# Table of maximum zone-centre phonon frequency without LO shift and minimum optical phonon frequency for crystals that contain arsenic

Values of maximum zone-centre phonon frequency without LO shift and minimum optical phonon frequency for 15 crystals that contain arsenic are given below. They were computed with UPET 0.3.1 using PET-OMat-S.

| crystal | structure | max. phonon at Γ, no LO shift (cm⁻¹) | min. optical phonon at Γ (cm⁻¹) |
|---|---|---|---|
| AlCo2Ag2As | P3m1 | 353 | 87.5 |
| BaPd2As2 | I4/mmm | 164 | -43.9 |
| Na2AsH2Cl | Pm | 1913 | -1971.2 |
| In2AsN | R3m | 449 | 53.4 |
| AlGa2In2As5 | R3m | 348 | 33.3 |
| Be4CuAs3 | P-6m2 | 440 | -186.5 |
| Na3As | Fm-3m | 172 | 78.7 |
| Zn2CdAsP | P4mm | 240 | -26.7 |
| Zn6AsP3 | R-3m | 288 | -67.6 |
| Ga4AsP3 | Amm2 | 342 | 64.1 |
| YAlAsP | Pmm2 | 348 | 74.3 |
| NiSiAs | half-Heusler | 227 | 187.3 |
| Rb3Ag3As2 | R-3m | 218 | 40.5 |
| Ca2ZnAs2 | I4/mmm | 319 | 38.9 |
| RbZn4As3 | P4/mmm | 212 | 41.2 |

No clear dependence of maximum zone-centre phonon frequency without LO shift on minimum optical phonon frequency is apparent in these data. Minimum optical phonon frequency ranges from -1971.2 cm⁻¹ for Na2AsH2Cl to 187.3 cm⁻¹ for NiSiAs. In the phonon tables, imaginary frequencies are listed as negative numbers. Any such entry indicates that the structure is not stable in this form. Calculations like these do not establish that every listed crystal can be made. Some are known only on paper.